### Films that contain silicon compared by density of states near the Fermi level and work function

Using optB88-vdW in CP2K, we obtained the density of states near the Fermi level and work function of 11 films that contain silicon. The table shows them. Before these calculations, all structures had been relaxed with PBEsol.

```
crystal          crystal structure    film  DOS within 0.2 eV of the Fermi level (states/eV per atom)  work function (eV)
TiVSi4(010)                   Amm2   3.5 Å                                                      1.148                4.80
HfTaSi(010)                   Pnma   5.4 Å                                                      0.914                4.08
TiSi2(100)                    Cmcm   5.3 Å                                                      0.840                4.51
TiIrSi2(010)                Pmc2_1   4.6 Å                                                      0.720                5.01
ZrTiSi4(010)                  Amm2   7.2 Å                                                      0.656                4.62
W2MoSi6(110)                I4/mmm   6.8 Å                                                      0.652                4.47
SrHfRu4Si4(010)               C2/m   6.2 Å                                                      0.635                4.40
Ta3Si2Ge4(001)                  C2  20.0 Å                                                      0.546                4.51
TiSiGe(110)                   F222   6.3 Å                                                      0.493                4.71
WSi2(001)                   I4/mmm  11.7 Å                                                      0.477                4.70
Si2GeC(010)                     Cm   8.6 Å                                                      0.142                4.57
```

For density of states near the Fermi level, TiVSi4(010) stands at the top with 1.148 states/eV per atom. Si2GeC(010) stands at the bottom with 0.142 states/eV per atom. In this table, density of states near the Fermi level and work function show no clear relation. The 3 crystals that contain germanium have a mean density of states near the Fermi level of 0.394 states/eV per atom. The others have a mean of 0.755 states/eV per atom.